## Computed density, mean nearest-neighbour distance and lattice parameter b for crystals of space group P1 that contain selenium

Below are 17 crystals of space group P1 that contain selenium. Their density, mean nearest-neighbour distance and lattice parameter b were calculated with LDA. The program was CP2K.

```
crystal         density (g/cm³)  mean nearest-neighbour distance (Å)  b (Å)
Al3GaTeSeS2                3.51                               2.3491   6.79
Si2Se3S                    3.52                               2.2040   5.76
Al3Ga5Te2Se2S4             4.05                               2.3457   6.83
AlGa3TeSeS2                4.25                               2.3556   6.79
GeSeS                      4.30                               2.2580   6.10
Mg3Zn5Te2Se6               4.74                               2.4755   7.91
GaAg2BSeS3                 5.30                               2.1195   5.63
SnSeS                      5.50                               2.5998   6.44
Ga2CuAgTe2SeS              5.83                               2.3943   5.87
GaAg2BSe3S                 5.88                               2.1561   5.77
TeSe5                      5.88                               2.5031   6.60
Mo3Se2S4                   5.94                               2.4112   5.50
Ge4Sn2TeSe5                6.11                               2.6803   7.03
Ge2SnTe2Se                 6.29                               2.7156   7.18
Te5Se                      6.49                               2.8149   7.17
Ga2In6Te6SeS               6.76                               2.8636   8.36
InAgTeSe                   7.58                               2.7607   7.01
```

Ga2In6Te6SeS has the largest mean nearest-neighbour distance, with 2.8636 Å. GaAg2BSeS3 has the smallest, with 2.1195 Å. The density and the mean nearest-neighbour distance tend to rise together. There may be exceptions. Compare GaAg2BSeS3 with Al3GaTeSeS2. GaAg2BSeS3 has a density of 5.30 g/cm³, Al3GaTeSeS2 one of 3.51 g/cm³. Still, GaAg2BSeS3 has a smaller mean nearest-neighbour distance, with 2.1195 Å against 2.3491 Å.

Volumes from LDA are usually a little too small. The densities are therefore slightly too high.